Calculated volume per atom, phonon-limited resistivity at 300 K and Drude plasma energy for 14 crystals of two elements (r2SCAN, the unnamed code).

```
crystal              volume per atom (Å³)  resistivity from phonons at 300 K (μΩ cm)  Drude plasma energy (eV)
WN (Cm)                             10.89                                      26.01                       2.3
NbN (Cm)                            11.95                                      80.02                       2.6
CaSi (Cmcm)                         23.70                                      37.42                       2.7
Ti2In (P6_3/mmc)                    18.39                                      78.48                       3.3
ZrSi2 (Cmcm)                        16.75                                      16.87                       3.8
Pt5Mo (P-62m)                       15.25                                      53.17                       3.9
ZrW2 (cubic Laves)                  18.51                                      11.48                       4.6
HfB2 (P6/mmm)                        9.88                                       5.00                       4.9
Ta3Mo2 (R-3m)                       16.93                                      12.56                       5.6
Cu2Ag (cubic Laves)                 13.54                                       4.24                       7.0
TaMo3 (P4/mmm)                      16.15                                       4.56                       7.5
RhRu3 (P-6m2)                       13.55                                       8.81                       7.5
CuAg (WC type)                      14.58                                       3.94                       8.8
InCu2 (P4/nmm)                      15.50                                       5.35                       9.4
```

- InCu2 has the highest Drude plasma energy, at 9.4 eV. WN has the lowest, at 2.3 eV.
- In crystals whose phonon-limited resistivity at 300 K is higher, the Drude plasma energy is mostly lower.
- The trend fails for Ti2In and WN. Although the phonon-limited resistivity at 300 K of Ti2In is higher (78.48 μΩ cm, against 26.01 μΩ cm), its Drude plasma energy is higher, at 3.3 eV against 2.3 eV.
- A further case: phonon-limited resistivity at 300 K is 5.35 μΩ cm for InCu2 and 4.24 μΩ cm for Cu2Ag, so InCu2 has the higher phonon-limited resistivity at 300 K. Even so, the Drude plasma energy of InCu2 (9.4 eV) is higher than that of Cu2Ag (7.0 eV).